**Calculated density and volume per atom for crystals that contain nitrogen**

Calculated density and volume per atom of 13 crystals that contain nitrogen (SevenNet-l3i5, SevenNet).

| crystal | density (g/cm³) | volume per atom (Å³) |
|---|---|---|
| TaWN2 (P3m1) | 13.045 | 12.500 |
| TaNb2CN2 (P-6m2) | 9.983 | 11.277 |
| HfNbCN (P2/m) | 10.640 | 11.604 |
| NaAuC2N2 (R-3) | 4.115 | 18.292 |
| In3AsN2 (Imm2) | 6.296 | 19.666 |
| TiCrN2 (P4/mmm) | 5.721 | 9.278 |
| Cu4NF (P-43m) | 6.157 | 12.908 |
| ZrTi2V2N5 (Immm) | 6.152 | 9.686 |
| HfTiNbN3 (I4mm) | 9.184 | 10.887 |
| SiGeN2O (Cm) | 3.690 | 13.026 |
| GaB2AsN2 (P3m1) | 5.210 | 10.320 |
| Hf3SiGe2N8 (C2/m) | 8.409 | 11.578 |
| Zr4CN3 (Cmmm) | 6.945 | 12.520 |

The density does not follow the volume per atom in any clear way here. Dividing the mean atomic mass in u by the volume per atom in Å³ and multiplying by 1.6605 gives the density in g/cm³. Although TaWN2 and Zr4CN3 have almost equal volume per atom (12.500 Å³, 12.520 Å³), the density is 13.045 g/cm³ for TaWN2 and 6.945 g/cm³ for Zr4CN3. The mean volume per atom is 9.950 Å³ among the 3 crystals that contain titanium and 13.369 Å³ among the others.